For 18 films that contain titanium, the table gives the electron affinity and surface energy as calculated with r2SCAN in the unnamed code.

| crystal | crystal structure | film | electron affinity (eV) | surface energy (J/m²) |
|---|---|---|---|---|
| TiSiO4(100) | Cmmm | 9.4 Å | 6.73 | 0.99 |
| TiRuO4(010) | Cmmm | 6.6 Å | 5.71 | 0.63 |
| TiS2(010) | Pca2_1 | 11.8 Å | 5.55 | 0.37 |
| TiO2(010) | Pbca | 13.9 Å | 5.38 | 1.14 |
| Ti2Pt2SiGe(11-20) | R3m | 10.4 Å | 4.12 | 2.20 |
| TiSiC2(11-20) | P3m1 | 4.8 Å | 4.11 | 2.31 |
| TiNiGe(110) | half-Heusler | 7.9 Å | 4.05 | 2.40 |
| BaTiS4(001) | C2/c | 13.9 Å | 3.87 | 0.29 |
| Li2TiF6(001) | P4_2/mnm | 9.1 Å | 3.67 | 0.31 |
| TiCoO3(0001) | R-3 | 9.3 Å | 3.46 | 0.95 |
| Ti2O3(0001) | R-3c | 7.0 Å | 3.34 | 1.84 |
| ThTi2O6(010) | C2/m | 7.6 Å | 3.14 | 0.98 |
| Ti3Pb2O8(110) | C2/m | 10.6 Å | 2.95 | 0.60 |
| ZrTiVN3(11-20) | P3m1 | 9.1 Å | 2.79 | 2.39 |
| SrCaTi2O6(100) | I-42m | 5.5 Å | 2.19 | 1.00 |
| MgTiO3(0001) | R-3 | 18.7 Å | 1.62 | 2.13 |
| Sr2ZrTiO6(100) | I4/m | 5.6 Å | 1.59 | 1.08 |
| Sr2TiO4(100) | I4/mmm | 3.9 Å | 0.92 | 0.95 |

The electron affinity ranges from 0.92 eV for Sr2TiO4(100) to 6.73 eV for TiSiO4(100). The electron affinity does not follow the surface energy in any clear way across these crystals.